The following table collects Fermi velocities for 10 crystals of two elements. These are calculated values, obtained with LDA using PySCF 2.15.1. Before these calculations, the structures had been relaxed with another method, PBEsol. The mean atomic mass follows from the formula alone, so it is not among the calculated results.

```
crystal            mean atomic mass (u)  mean Fermi velocity (×10⁵ m/s)
SiSn (CsCl type)                  73.40                           13.98
BiTe (rock salt)                 168.29                           12.83
AlPt (R-3m)                      111.03                            9.69
WMo2 (CdI2 type)                 125.25                            7.80
HfAl2 (P6/mmm)                    77.48                            6.06
GdCd (CsCl type)                 134.83                            4.34
NbN (zinc blende)                 53.46                            3.96
CoCu (CsCl type)                  61.24                            3.29
TiGe (NiAs type)                  60.25                            3.03
BaO2 (fluorite)                   56.44                            1.21
```

Of all the crystals listed, SiSn has the highest Fermi velocity, at 13.98 ×10⁵ m/s. The lowest Fermi velocity belongs to BaO2, at 1.21 ×10⁵ m/s. If we compare the mean atomic mass with the Fermi velocity, we see a general tendency for a higher mean atomic mass to come with a higher Fermi velocity. The tendency is not without exceptions. Compare GdCd with SiSn: the mean atomic mass of GdCd, 134.83 u, is higher than the 73.40 u of SiSn, and yet the Fermi velocity of GdCd, 4.34 ×10⁵ m/s, is lower than that of SiSn, 13.98 ×10⁵ m/s.